### Table of maximum shift of a host atom, outward shift of the neighbours and density of states near the Fermi level: molybdenum vacancies

The maximum shift of a host atom, outward shift of the neighbours and density of states near the Fermi level of 19 molybdenum vacancies were computed in the unnamed code at the PBEsol level and are listed here.

```
crystal,crystal structure,defect,max. shift of a host atom (Å),mean outward shift of neighbours (Å),DOS within 0.4 eV of the Fermi level (states/eV per atom)
Mo4Te6SeS,–,"Mo vacancy (next to 2 Mo, 1 S and 5 Te), sheet, cell of 23 atoms",0.823,0.063,0.41
Ba2MoO4,I4/mmm,"Mo vacancy, cell of 34 atoms",0.387,0.216,0.31
Al8Mo3,C2/m,"Mo vacancy (11-fold site), cell of 32 atoms",0.205,-0.006,0.29
NbMo3As4,Pm,"Mo vacancy (site 1 of 3), −1% biaxial strain in the (001) plane, cell of 31 atoms",0.173,-0.092,0.52
OsMo3,Pm-3n,"Mo vacancy, cell of 31 atoms",0.149,-0.050,0.92
CrMo3N4,P-6m2,"Mo vacancy (site 1 of 2), cell of 31 atoms",0.148,0.025,0.51
V5Mo,P-3m1,"Mo vacancy, cell of 35 atoms",0.142,-0.120,1.43
ZrHfWMo3,R3m,"Mo vacancy, cell of 23 atoms",0.128,-0.111,0.78
Ti2MoSi6,C222,"Mo vacancy, cell of 35 atoms",0.117,-0.045,0.36
TaV2MoC4,C2/m,"Mo vacancy, cell of 31 atoms",0.109,-0.015,0.43
TaMoN2,P-6,"Mo vacancy (site 2 of 3), cell of 35 atoms",0.108,0.062,0.34
ZrHf3Mo8,R3m,"Mo vacancy (site 2 of 4), cell of 35 atoms",0.105,-0.095,0.72
WMo2C3,P-6m2,"Mo vacancy, cell of 23 atoms",0.094,0.087,0.28
Pd4Mo,R-3m,"Mo vacancy, cell of 34 atoms",0.085,-0.029,1.12
Al2WMo5,P-4m2,"Mo vacancy (site 1 of 2), cell of 31 atoms",0.074,-0.011,0.52
CrMoCN,P-6m2,"Mo vacancy, cell of 31 atoms",0.060,-0.004,0.38
Al8NiCuMo2,P4/mmm,"Mo vacancy (next to 8 Al and 2 Ni), cell of 23 atoms",0.056,-0.051,0.39
TiMo6,C2/m,"Mo vacancy (next to 8 Mo), cell of 27 atoms",0.043,-0.024,0.76
Mo,bcc,"Mo vacancy, cell of 31 atoms",0.031,-0.014,0.68
```

As the density of states near the Fermi level increases, the outward shift of the neighbours mostly decreases. The Mo vacancy in Mo and the Mo vacancy in Al8NiCuMo2 run against this tendency: the Mo vacancy in Mo has the higher density of states near the Fermi level (0.68 states/eV per atom against 0.39 states/eV per atom), yet its outward shift of the neighbours is larger, -0.014 Å against -0.051 Å. Of all entries, the Mo vacancy in V5Mo reaches the highest density of states near the Fermi level (1.43 states/eV per atom) and the Mo vacancy in WMo2C3 the lowest (0.28 states/eV per atom).